Below, 14 gold-doped crystals are listed together with their change in volume per atom, substitution energy and distance to the site's neighbours, which were obtained from MACE-MPA-0 calculations in MACE 0.3.16.

```
crystal     crystal structure                      defect  change in volume (%)  substitution energy (eV)  mean distance to neighbours (Å)
Zr2Ag                  I4/mmm  Au-doped, cell of 27 atoms                  -0.2                    -0.946                            3.113
Ag3Pt              Cu3Au type  Au-doped, cell of 32 atoms                   0.5                    -0.200                            2.922
Al2Cu                  I4/mcm  Au-doped, cell of 24 atoms                   2.5                    -0.162                            2.656
Pt                        hcp  Au-doped, cell of 36 atoms                   0.3                     0.250                            2.840
CdAs2                  I4_122  Au-doped, cell of 24 atoms                  -1.1                     0.478                            2.654
HfNi2             cubic Laves  Au-doped, cell of 24 atoms                   2.5                     0.549                            2.558
AlPt3              Cu3Au type  Au-doped, cell of 32 atoms                   0.4                     0.651                            2.805
Fe7Co                   Im-3m  Au-doped, cell of 32 atoms                   1.8                     1.128                            2.595
IrRu                       Cm  Au-doped, cell of 30 atoms                   0.7                     1.497                            2.772
PdPt3Si4                   Pm  Au-doped, cell of 32 atoms                   0.8                     1.585                            2.716
Zn2CdS3                 I-4m2  Au-doped, cell of 30 atoms                  -0.4                     1.734                            2.509
MgScGaO4                  R3m  Au-doped, cell of 28 atoms                   2.8                     7.023                            2.256
MgCdSiSnO6                 R3  Au-doped, cell of 40 atoms                   3.5                     7.243                            2.382
TiO2                 I4_1/amd  Au-doped, cell of 30 atoms                   2.3                    10.600                            2.110
```

The highest substitution energy in the table is found for Au-doped TiO2 (10.600 eV), the lowest for Au-doped Zr2Ag (-0.946 eV). Where the distance to the site's neighbours is larger, the substitution energy is mostly lower.

An exception is found in Au-doped PdPt3Si4 and Au-doped HfNi2: the distance to the site's neighbours of Au-doped PdPt3Si4 is larger (2.716 Å against 2.558 Å), yet its substitution energy is higher (1.585 eV against 0.549 eV). A deviation of the same kind is observed for Au-doped AlPt3 relative to Au-doped Al2Cu. The distance to the site's neighbours of Au-doped AlPt3 is larger, at 2.805 Å against 2.656 Å, but a higher substitution energy is obtained for it (0.651 eV against -0.162 eV). For the 3 entries that contain oxygen, the mean substitution energy comes to 8.289 eV. The other entries give a mean of 0.597 eV. The energies listed are those of neutral defects, with the atoms added or removed taken from or given to the pure elements.